Formation energy and density of states near the Fermi level of crystals of space group R3m that contain carbon

Using VASP 6.6.1 with PBEsol, the formation energy and density of states near the Fermi level were calculated for 7 crystals of space group R3m that contain carbon, and the results are collected in the table below. The mean atomic mass in the table is not a result of the calculations. It follows directly from the formula of each crystal.

| crystal | formation energy (eV/atom) | mean atomic mass (u) | DOS within 0.2 eV of the Fermi level (states/eV per atom) |
|---|---|---|---|
| ZrNbSiC | −0.63 | 56.1 | 0.67 |
| Hf3CN | −1.26 | 112.3 | 0.61 |
| RuWC | 0.16 | 99.0 | 0.61 |
| Ta2Si3Ge3C2 | 0.39 | 68.8 | 0.59 |
| HfAlWC | −0.36 | 100.3 | 0.44 |
| Nb2Ge3C5 | 0.41 | 46.4 | 0.36 |
| Si5C3 | 0.19 | 22.1 | 0.20 |

When the crystals are compared, those with a higher density of states near the Fermi level usually show a lower formation energy, though there may be exceptions. An exception is ZrNbSiC: its density of states near the Fermi level is higher than that of Hf3CN (0.67 states/eV per atom against 0.61 states/eV per atom), yet its formation energy is higher (−0.63 eV/atom against −1.26 eV/atom).